### A table of Debye temperature, bulk modulus and elastic constant C13 for crystals of space group P4/nmm

For 19 crystals of space group P4/nmm, we calculate the Debye temperature, bulk modulus and elastic constant C13 with PET-OMat-S, running the calculations in UPET, and collect the results in the table below. One column, the mean atomic mass, stands apart: the formula determines it, not the calculations.

| crystal | mean atomic mass (u) | elastic Debye temperature (K) | bulk modulus (GPa) | C13 (GPa) |
|---|---|---|---|---|
| SmBiTe | 162.3 | 187.3 | 49.7 | 22 |
| LaAuSb2 | 144.8 | 198.1 | 61.0 | 50 |
| Ag2AuPdSn2 | 126.1 | 146.7 | 81.0 | 66 |
| LaPdSb2 | 122.2 | 200.9 | 61.6 | 47 |
| CaMnPb | 100.7 | 215.7 | 40.8 | 31 |
| ZrAg | 99.5 | 286.8 | 99.0 | 81 |
| TiTaCu | 97.5 | 282.6 | 140.4 | 109 |
| KMgBi | 90.8 | 167.5 | 19.0 | 11 |
| ZrAgGe2 | 86.1 | 314.3 | 96.7 | 66 |
| CaLiBi | 85.3 | 229.3 | 31.1 | 20 |
| TaSN | 75.7 | 418.0 | 200.6 | 128 |
| YMnGa | 71.2 | 276.5 | 63.4 | 55 |
| TiCuMo | 69.1 | 423.2 | 166.1 | 107 |
| ZrTiCu | 67.5 | 297.5 | 104.2 | 85 |
| AlFe2Co4Ge | 55.9 | 471.0 | 188.4 | 158 |
| LaVBN | 53.7 | 464.1 | 134.4 | 48 |
| ScInN2 | 46.9 | 591.6 | 177.3 | 126 |
| YClO | 46.8 | 332.6 | 71.7 | 58 |
| MoO3 | 36.0 | 520.5 | 84.0 | 50 |

The highest bulk modulus belongs to TaSN (200.6 GPa) and the lowest to KMgBi (19.0 GPa). Crystals with a higher elastic constant C13 mostly have a higher bulk modulus as well.

With an elastic constant C13 of 66 GPa, Ag2AuPdSn2 outranks LaVBN at 48 GPa. Its bulk modulus, however, comes out lower: 81.0 GPa for Ag2AuPdSn2 against 134.4 GPa for LaVBN. Split the table in two: 3 crystals contain nitrogen and average a bulk modulus of 170.8 GPa, and the remaining ones average 84.9 GPa.